What follows is a table of 8 molybdenum-doped crystals. The distance to the site's neighbours and substitution energy given for each were calculated in VASP 6.6.1 with PBEsol.

```json
[
  {"crystal": "WO3", "crystal structure": "P4/nmm", "defect": "Mo-doped, −1% biaxial strain in the (001) plane, cell of 32 atoms", "mean distance to neighbours (Å)": 1.851, "substitution energy (eV)": 0.814},
  {"crystal": "SnO2", "crystal structure": "P4_2/mnm", "defect": "Mo-doped, cell of 24 atoms", "mean distance to neighbours (Å)": 2.006, "substitution energy (eV)": 0.084},
  {"crystal": "NiSi2", "crystal structure": "fluorite", "defect": "Mo-doped, cell of 48 atoms", "mean distance to neighbours (Å)": 2.437, "substitution energy (eV)": 1.330},
  {"crystal": "LaOs4As12", "crystal structure": "Im-3", "defect": "Mo-doped, cell of 34 atoms", "mean distance to neighbours (Å)": 2.510, "substitution energy (eV)": 1.443},
  {"crystal": "Nb2AsP", "crystal structure": "Cm", "defect": "Mo-doped, cell of 24 atoms", "mean distance to neighbours (Å)": 2.532, "substitution energy (eV)": 0.862},
  {"crystal": "Al4CoNiRu2", "crystal structure": "R-3m", "defect": "Mo-doped, cell of 32 atoms", "mean distance to neighbours (Å)": 2.567, "substitution energy (eV)": 2.343},
  {"crystal": "V3Si", "crystal structure": "Pm-3n", "defect": "Mo-doped, cell of 32 atoms", "mean distance to neighbours (Å)": 2.726, "substitution energy (eV)": -0.062},
  {"crystal": "HfAl3", "crystal structure": "I4/mmm", "defect": "Mo-doped, cell of 32 atoms", "mean distance to neighbours (Å)": 2.828, "substitution energy (eV)": 1.114}
]
```

If one sorts the table by substitution energy, the distance to the site's neighbours shows no clear pattern along the list. The largest distance to the site's neighbours in the table belongs to Mo-doped HfAl3 (2.828 Å), the smallest to Mo-doped WO3 (1.851 Å). Here the defects carry no charge, and atoms added or removed are exchanged with the pure elements.